# Screening single layers by mean nearest-neighbour distance and minimum direct gap

Here we give the mean nearest-neighbour distance and minimum direct gap for 10 single layers. These are calculated values, obtained with LAK in VASP.

\begin{tabular}{lrr}
\hline
crystal & mean nearest-neighbour distance (Å) & minimum direct gap (eV) \\
\hline
InSbTe2Se & 2.979 & 1.090 \\
MoTe2 & 2.755 & 1.102 \\
Zr2TiSe3S3 & 2.537 & 1.170 \\
GeSeS & 2.485 & 1.267 \\
Bi2TeSeS & 2.944 & 1.559 \\
InS & 2.551 & 2.247 \\
GaS & 2.356 & 3.110 \\
MoO3 & 1.760 & 3.513 \\
AlS & 2.311 & 3.638 \\
MgCl2 & 2.502 & 7.287 \\
\hline
\end{tabular}

At the two ends of the minimum direct gap range stand MgCl2, at the top with 7.287 eV, and InSbTe2Se, at the bottom with 1.090 eV. Sorting the table by mean nearest-neighbour distance shows the minimum direct gap mostly decreasing as the mean nearest-neighbour distance increases. The rule does not hold for every pair. Although Bi2TeSeS has the larger mean nearest-neighbour distance (2.944 Å, compared with 2.537 Å for Zr2TiSe3S3), its minimum direct gap of 1.559 eV is larger than the 1.170 eV of Zr2TiSe3S3.